Comparing volume per atom and density across crystals that contain boron

For this part of the report we calculated the volume per atom and density of 16 crystals that contain boron using LDA in SIESTA 5.4.2, and the results are collected in the table. We did not need any calculation for the mean atomic mass, because it comes straight from the formula.

```
crystal	structure	volume per atom (Å³)	mean atomic mass (u)	density (g/cm³)
WB2	P6_3/mmc	8.909	68.49	12.8
B3SbN4	C2/m	10.559	26.28	4.1
ScBN2	P-6m2	10.402	20.95	3.3
B2AsN	P-6m2	12.643	27.64	3.6
Ta6WB7	C2/m	11.456	96.09	13.9
Al4B3P7	Cm	16.081	25.51	2.6
AlBSbAs	Cm	20.479	58.62	4.8
In3B2As3P2	R3m	20.838	65.28	5.2
Al3B5As8	Pm	16.481	45.90	4.6
Al3B3SbN5	Cm	14.282	25.43	3.0
InBN2	R3	12.020	38.41	5.3
Al5BN6	R32	9.307	19.15	3.4
Sc2B3N5	C2	8.434	19.24	3.8
WB2	P6/mmm	8.565	68.49	13.3
AlB6PN6	Fmm2	10.127	14.78	2.4
CoNi2PdB4	Pm	8.209	40.75	8.2
```

We looked for a link between the mean atomic mass and the volume per atom, but in this table there is no clear one. Of all the crystals in the table, In3B2As3P2 has the largest volume per atom (20.838 Å³) and CoNi2PdB4 the smallest (8.209 Å³). On average, the volume per atom is 17.610 Å³ for the 4 crystals that contain arsenic and 10.696 Å³ for the rest.